Using SevenNet, SevenNet-l3i5+D3(BJ) calculations were carried out for 13 point defects in crystals that contain tellurium. The table holds their calculated maximum shift of a host atom, outward shift of the neighbours and defect formation energy.

```
crystal      crystal structure                                              defect  max. shift of a host atom (Å)  mean outward shift of neighbours (Å)  defect formation energy (eV)
Al4TeSe2S                 P3m1                        Te vacancy, cell of 31 atoms                           0.39                                -0.386                         1.517
Ga2TeSe                 P6_3mc                        Te vacancy, cell of 31 atoms                           0.39                                -0.370                         1.976
GaIn3TeSe3                P3m1          Se vacancy (site 3 of 3), cell of 31 atoms                           0.19                                -0.181                         2.060
ScSnSbTe4                    –  Te vacancy (next to 3 Sb), sheet, cell of 27 atoms                           0.29                                -0.134                         1.121
BiSb3Te3Se3                R3m         Se vacancy (next to 6 Sb), cell of 29 atoms                           0.13                                -0.092                         1.573
Zn2TeSe                    R3m                        Se vacancy, cell of 27 atoms                           0.98                                -0.085                         3.349
Sb6Te5Se4                   Cm   Sb-on-Te antisite (site 4 of 5), cell of 30 atoms                           0.13                                -0.083                         0.438
BiSbTe2                   P3m1          Bi vacancy (site 2 of 3), cell of 35 atoms                           0.17                                -0.076                         1.127
BiSb3Te4Se2                R3m          Sb vacancy (site 3 of 3), cell of 29 atoms                           0.17                                -0.037                         1.213
Mo2TeSeS2                 P3m1                        Te vacancy, cell of 23 atoms                           0.04                                 0.032                         1.225
SbAsTe2S                     –           S-on-As antisite, sheet, cell of 35 atoms                           0.54                                 0.062                         0.257
GaIn3Te2Se2               P3m1   Te-on-Se antisite (site 2 of 2), cell of 32 atoms                           0.07                                 0.074                         0.389
In4TeSe2S                 P3m1   Se-on-In antisite (site 3 of 4), cell of 32 atoms                           1.62                                 0.250                         0.886
```

Where the defect formation energy was higher, the outward shift of the neighbours was usually smaller. An exception appeared between the Se vacancy in Zn2TeSe and the Te vacancy in Al4TeSe2S. The defect formation energy was 3.349 eV for the Se vacancy in Zn2TeSe and 1.517 eV for the Te vacancy in Al4TeSe2S, but the outward shift of the neighbours was -0.085 Å and -0.386 Å, so the outward shift of the neighbours of the Se vacancy in Zn2TeSe was larger. The defect formation energy was highest for the Se vacancy in Zn2TeSe, with 3.349 eV, and lowest for the S-on-As antisite in SbAsTe2S, with 0.257 eV. Only neutral defects were considered, and the pure elements served as the reservoirs for exchanged atoms.